# The Young's modulus, density and bulk modulus of crystals of space group C2/c from calculations

For 11 crystals of space group C2/c, we compute the Young's modulus, density and bulk modulus with PET-MAD-S 1.6, using UPET, and collect the results in the table below.

<table>
<tr><th>crystal</th><th>Young's modulus (GPa)</th><th>density (g/cm³)</th><th>bulk modulus (GPa)</th></tr>
<tr><td>TiO2</td><td>33.8</td><td>2.738</td><td>33.49</td></tr>
<tr><td>BaTiS4</td><td>35.6</td><td>3.101</td><td>33.93</td></tr>
<tr><td>RbReN2F2</td><td>44.7</td><td>5.376</td><td>36.64</td></tr>
<tr><td>Sn3TeSe2</td><td>56.4</td><td>6.084</td><td>41.71</td></tr>
<tr><td>HfZn3AlGa2</td><td>120.6</td><td>7.211</td><td>85.66</td></tr>
<tr><td>ScInN2</td><td>294.9</td><td>6.529</td><td>193.22</td></tr>
<tr><td>YScAlN3</td><td>312.0</td><td>4.822</td><td>180.77</td></tr>
<tr><td>Hf3NbN4</td><td>325.6</td><td>12.376</td><td>231.18</td></tr>
<tr><td>HfTaVC3</td><td>377.5</td><td>11.419</td><td>239.82</td></tr>
<tr><td>ScAlGaN3</td><td>383.5</td><td>5.252</td><td>229.42</td></tr>
<tr><td>Ta3WC4</td><td>386.9</td><td>14.741</td><td>278.75</td></tr>
</table>

Ta3WC4 has the highest density in the table (14.741 g/cm³), and TiO2 has the lowest density (2.738 g/cm³). The bulk modulus and the density mostly rise together: a higher bulk modulus usually comes with a higher density.

ScAlGaN3 does not follow this trend. Its bulk modulus is higher than that of HfZn3AlGa2 (229.42 GPa against 85.66 GPa), but its density is lower (5.252 g/cm³ against 7.211 g/cm³). Likewise, YScAlN3 does not follow the tendency when we compare it with RbReN2F2. Its bulk modulus is higher, 180.77 GPa against 36.64 GPa, but its density is lower, 4.822 g/cm³ against 5.376 g/cm³. Averaged over the 3 crystals that contain hafnium, the density is 10.335 g/cm³. For the remaining crystals, the mean is 6.080 g/cm³. With a bulk modulus of 231.18 GPa for Hf3NbN4 and 229.42 GPa for ScAlGaN3, the two crystals are almost equal in this respect, yet the density is 12.376 g/cm³ for Hf3NbN4 and 5.252 g/cm³ for ScAlGaN3.